The table below lists the formation energy and mean nearest-neighbour distance of 8 crystals that contain iron, calculated with SevenNet-0 in SevenNet. The column for mean atomic mass follows from each formula and is not an output of the calculations.

<table>
<tr><th>crystal</th><th>formation energy (eV/atom)</th><th>mean atomic mass (u)</th><th>mean nearest-neighbour distance (Å)</th></tr>
<tr><td>CaMnFeP2 (I-4m2)</td><td>-0.832</td><td>43</td><td>2.39</td></tr>
<tr><td>FeB (Pnma)</td><td>-0.448</td><td>33</td><td>1.96</td></tr>
<tr><td>Ti2GaFeCo2 (Cmcm)</td><td>-0.446</td><td>57</td><td>2.47</td></tr>
<tr><td>GaFeCo2 (Heusler)</td><td>-0.247</td><td>61</td><td>2.48</td></tr>
<tr><td>LuFe2 (cubic Laves)</td><td>-0.246</td><td>96</td><td>2.68</td></tr>
<tr><td>FeNi (WC type)</td><td>-0.014</td><td>57</td><td>2.51</td></tr>
<tr><td>FeCoNi2 (F-43m)</td><td>-0.005</td><td>58</td><td>2.43</td></tr>
<tr><td>Fe13Sn3 (Pm-3m)</td><td>0.045</td><td>68</td><td>2.48</td></tr>
</table>

Where formation energy is higher, mean atomic mass is usually higher too. Against the tendency, FeNi shows a higher formation energy than GaFeCo2 (-0.014 eV/atom vs. -0.247 eV/atom), while its mean atomic mass is lower (57 u vs. 61 u). Formation energy ranges from -0.832 eV/atom for CaMnFeP2 up to 0.045 eV/atom for Fe13Sn3.